Calculated values of lattice parameter a, density and Fermi velocity are given below for 10 crystals with the rock-salt structure. All were obtained with PBEsol in VASP.

```
crystal  a (Å)  density (g/cm³)  mean Fermi velocity (×10⁵ m/s)
GaBi      5.89            9.076                            12.5
PtTe      5.50           12.855                            11.3
InSe      5.81            6.564                             8.8
YBi       6.24            8.156                             7.5
TaSi      5.10           10.442                             6.6
TiBi      5.68            9.300                             3.0
AuF       4.93           11.990                             2.6
EuTe      6.37            7.178                             1.6
TbTe      6.15            8.190                             0.8
PrAs      5.92            6.919                             0.4
```

The density and the lattice parameter a tend to move in opposite directions, a higher density usually being accompanied by a smaller lattice parameter a. The tendency does not hold for YBi compared with InSe. With density values of 8.156 g/cm³ and 6.564 g/cm³, their lattice parameters a are 6.24 Å and 5.81 Å, so the lattice parameter a of YBi is larger. For PtTe, a density of 12.855 g/cm³ is obtained, the highest in the table. The lowest, 6.564 g/cm³, is obtained for InSe.